# Calculated values of elastic constant C13 and density of states near the Fermi level for crystals of the WC type

This table collects our PBEsol results for the elastic constant C13 and density of states near the Fermi level of 11 crystals of the WC type. We run all calculations in GPAW 26.7.0.

```json
[
  {"crystal": "TaN", "C13 (GPa)": 160.4, "DOS within 0.2 eV of the Fermi level (states/eV per atom)": 0.04},
  {"crystal": "TaAs", "C13 (GPa)": 155.4, "DOS within 0.2 eV of the Fermi level (states/eV per atom)": 0.14},
  {"crystal": "WC", "C13 (GPa)": 189.6, "DOS within 0.2 eV of the Fermi level (states/eV per atom)": 0.15},
  {"crystal": "TaP", "C13 (GPa)": 172.0, "DOS within 0.2 eV of the Fermi level (states/eV per atom)": 0.15},
  {"crystal": "WGe", "C13 (GPa)": 208.2, "DOS within 0.2 eV of the Fermi level (states/eV per atom)": 0.29},
  {"crystal": "WP", "C13 (GPa)": 188.3, "DOS within 0.2 eV of the Fermi level (states/eV per atom)": 0.38},
  {"crystal": "MoN", "C13 (GPa)": 237.5, "DOS within 0.2 eV of the Fermi level (states/eV per atom)": 0.53},
  {"crystal": "RuW", "C13 (GPa)": 184.2, "DOS within 0.2 eV of the Fermi level (states/eV per atom)": 0.80},
  {"crystal": "RhW", "C13 (GPa)": 198.7, "DOS within 0.2 eV of the Fermi level (states/eV per atom)": 0.84},
  {"crystal": "CoCu", "C13 (GPa)": 109.9, "DOS within 0.2 eV of the Fermi level (states/eV per atom)": 1.04},
  {"crystal": "FeCo", "C13 (GPa)": 169.7, "DOS within 0.2 eV of the Fermi level (states/eV per atom)": 1.71}
]
```

Sorting by elastic constant C13 leaves the density of states near the Fermi level without a clear pattern. A close match in elastic constant C13 (172.0 GPa for TaP, 169.7 GPa for FeCo) does not carry over to the density of states near the Fermi level, which is 0.15 states/eV per atom for TaP and 1.71 states/eV per atom for FeCo.